## Calculated Debye temperature, lattice parameter c and minimum optical phonon frequency of crystals of the WC type

For 10 crystals of the WC type, we calculated the Debye temperature, lattice parameter c and minimum optical phonon frequency with r2SCAN, using the unnamed plane-wave code. The results are collected in the table below.

```
crystal  elastic Debye temperature (K)   c (Å)  min. optical phonon at Γ (cm⁻¹)
TaN                                618  2.8846                              531
MoC                                821  2.8175                              515
MoN                                683  2.8418                              498
WC                                 657  2.8358                              569
AuRu                               254  4.6448                               95
WN                                 516  2.8886                              470
AlAg                               314  4.4242                              130
VN                                1068  2.6347                              557
NbN                                783  2.8765                              519
CuIr                               338  4.2884                              104
```

The Debye temperature ranges from 254 K for AuRu to 1068 K for VN. In most cases, the crystal with the higher Debye temperature has the smaller lattice parameter c.

An example that does not fit is NbN, whose Debye temperature (783 K) is higher than that of WC (657 K), although its lattice parameter c (2.8765 Å) is larger than that of WC (2.8358 Å). If we take only the 5 crystals that contain nitrogen, the mean Debye temperature is 734 K, compared with 477 K for the remaining ones.